**Tantalum-doped crystals that contain carbon compared by density of states near the Fermi level, change in volume per atom and substitution energy**

For 17 tantalum-doped crystals that contain carbon, the table gives density of states near the Fermi level, change in volume per atom and substitution energy. Everything in it was computed with r2SCAN in VASP.

```
crystal,crystal structure,defect,DOS within 0.4 eV of the Fermi level (states/eV per atom),change in volume (%),substitution energy (eV)
Zr3VC4,Pm-3m,"Ta-doped, cell of 32 atoms",0.33,0.80,-1.650
ZrVC2,R-3m,"Ta-doped, cell of 28 atoms",0.39,1.72,-0.731
ZrNbC2,R-3m,"Ta-doped, cell of 28 atoms",0.28,-0.08,-0.169
Nb2Cr2CN,P4mm,"Ta-doped, cell of 24 atoms",0.42,-0.07,-0.111
Zr2NbC2N,P-3m1,"Ta-doped, cell of 24 atoms",0.25,-0.13,-0.091
NbC,rock salt,"Ta-doped, cell of 32 atoms",0.35,-0.05,-0.076
NbWC,P4/nmm,"Ta-doped, cell of 24 atoms",0.48,-0.10,-0.026
Nb4Al2CN,P-3m1,"Ta-doped, cell of 32 atoms",0.33,-0.09,0.013
TiC,rock salt,"Ta-doped, cell of 32 atoms",0.15,0.68,0.056
Nb2PC,P6_3/mmc,"Ta-doped, cell of 32 atoms",0.33,-0.09,0.120
ZrHfC,Pmn2_1,"Ta-doped, cell of 24 atoms",0.54,-1.02,0.203
ZrAlWC,P-6m2,"Ta-doped, cell of 32 atoms",0.47,-1.13,0.261
Sc2C,CdI2 type,"Ta-doped, cell of 27 atoms",0.77,-1.95,0.282
Hf4CN,Cmmm,"Ta-doped, cell of 24 atoms",0.41,-0.98,0.294
ZrC,rock salt,"Ta-doped, cell of 32 atoms",0.15,-1.12,0.315
Zr2Hf2CN3,R-3m,"Ta-doped, cell of 32 atoms",0.27,-0.82,1.925
YB2C2,P4/mbm,"Ta-doped, cell of 40 atoms",0.15,-2.59,3.889
```

Crystals with a higher substitution energy mostly have a smaller change in volume per atom, though not in every case. Ta-doped TiC doesn't fit that tendency. Its substitution energy is higher than that of Ta-doped Zr2NbC2N (0.056 eV against -0.091 eV), yet its change in volume per atom is larger (0.68 % against -0.13 %). A further case is Ta-doped Zr2Hf2CN3 versus Ta-doped ZrAlWC: with 1.925 eV against 0.261 eV, Ta-doped Zr2Hf2CN3 has a higher substitution energy, but with -0.82 % against -1.13 %, its change in volume per atom is larger. The largest change in volume per atom here belongs to Ta-doped ZrVC2, at 1.72 %. The smallest change in volume per atom belongs to Ta-doped YB2C2, at -2.59 %.